Calculated values of the gap between filled and empty levels and substitution energy follow for 10 lead-doped crystals. The method is PBEsol, and the program is the unnamed code.

| crystal | crystal structure | defect | gap between filled and empty levels (eV) | substitution energy (eV) |
|---|---|---|---|---|
| ZnSnAs2 | I-42d | Pb-doped, cell of 32 atoms | 0.00 | 0.7 |
| Cu3PSe4 | Pmn2_1 | Pb-doped, cell of 32 atoms | 0.00 | 0.7 |
| InAgO2 | R-3m | Pb-doped, cell of 28 atoms | 0.00 | 2.0 |
| In2Si2O7 | C2/m | Pb-doped, cell of 33 atoms | 0.03 | 2.2 |
| Al2GaInO6 | Cm | Pb-doped, cell of 40 atoms | 0.00 | 3.0 |
| NaLiAg2Cl4 | Pmm2 | Pb-doped, cell of 32 atoms | 0.00 | 3.0 |
| PtN2 | Pa-3 | Pb-doped, cell of 48 atoms | 1.27 | 3.0 |
| CaF2 | fluorite | Pb-doped, cell of 48 atoms | 5.97 | 5.1 |
| Y2O3 | Ia-3 | Pb-doped, cell of 40 atoms | 0.10 | 7.3 |
| SiO2 | rutile | Pb-doped, cell of 48 atoms | 3.33 | 8.8 |

The gap between filled and empty levels and the substitution energy tend to rise together. Pb-doped In2Si2O7 and Pb-doped Al2GaInO6 run against this tendency. Pb-doped In2Si2O7 has the larger gap between filled and empty levels, 0.03 eV against 0.00 eV, but its substitution energy, 2.2 eV, is lower than the 3.0 eV of Pb-doped Al2GaInO6.